## The elastic constant C12 and Young's modulus of crystals that contain gadolinium as calculated

I used MACE 0.3.16 with MACE-MPA-0 to calculate the elastic constant C12 and Young's modulus of 7 crystals that contain gadolinium. The table collects the results. The mean atomic mass in the table is not a calculated result. It follows from the formula.

| crystal | C12 (GPa) | Young's modulus (GPa) | mean atomic mass (u) |
|---|---|---|---|
| Gd2O3 (P-3m1) | 137.71 | 95 | 72.5 |
| Gd2Se2S (P-6m2) | 66.95 | 64 | 100.9 |
| GdSeS (P4/nmm) | 67.77 | 95 | 89.4 |
| GdGaO3 (R3c) | 147.37 | 154 | 55.0 |
| GdPt3 (Cu3Au type) | 144.20 | 183 | 185.6 |
| EuGdO2 (R3m) | 52.96 | 88 | 85.3 |
| Gd2AsO2 (I4/mmm) | 69.12 | 39 | 84.3 |

Of the crystals listed, GdGaO3 has the highest elastic constant C12 (147.37 GPa) and EuGdO2 the lowest elastic constant C12 (52.96 GPa). In most pairs of crystals, the one with the higher elastic constant C12 also has the higher Young's modulus. I note Gd2AsO2 and EuGdO2 as one departure from the rule. The elastic constant C12 of Gd2AsO2 (69.12 GPa) is higher than that of EuGdO2 (52.96 GPa), and still its Young's modulus, 39 GPa, is lower than 88 GPa.